Table of density of states near the Fermi level and work function for films that contain niobium

Calculations with optB88-vdW, carried out in CP2K, yielded the density of states near the Fermi level and work function of the 13 films that contain niobium shown in the table. The structures used had been relaxed beforehand with PBE.

```
crystal          crystal structure    film  DOS within 0.2 eV of the Fermi level (states/eV per atom)  work function (eV)
Nb3Te4(0001)                P6_3/m   7.3 Å                                                      0.696               4.650
TiNbO4(100)                   Cmmm  13.4 Å                                                      0.490               5.149
NbW2Si6(100)                  C2/m  16.0 Å                                                      0.429               4.478
Nb3CN2(010)                   Immm   4.4 Å                                                      0.591               3.537
Ti3NbN4(100)                I4/mmm   4.3 Å                                                      0.526               3.106
TaNbAsP(010)                  Imm2   5.1 Å                                                      0.961               4.711
Ti5Nb(010)                      Cm   5.7 Å                                                      1.668               3.592
NbN(10-10)               NiAs type   7.7 Å                                                      0.455               3.749
TaNbAl6(010)                  C2/m   3.9 Å                                                      0.917               4.427
NbPS(001)                     Immm  12.0 Å                                                      0.312               5.377
TaNbCN(11-20)                  R3m   7.9 Å                                                      0.403               4.264
NbSiC2(11-20)                  R3m   9.6 Å                                                      0.330               4.300
Ti2NbCN2(10-10)              P-3m1   5.3 Å                                                      0.801               4.197
```

The highest density of states near the Fermi level in the table is found for Ti5Nb(010) (1.668 states/eV per atom), the lowest for NbPS(001) (0.312 states/eV per atom). No consistent connection is found here between work function and density of states near the Fermi level. Nb3CN2(010) and Ti5Nb(010) have nearly the same work function (3.537 eV and 3.592 eV), but clearly different values of density of states near the Fermi level (0.591 states/eV per atom and 1.668 states/eV per atom).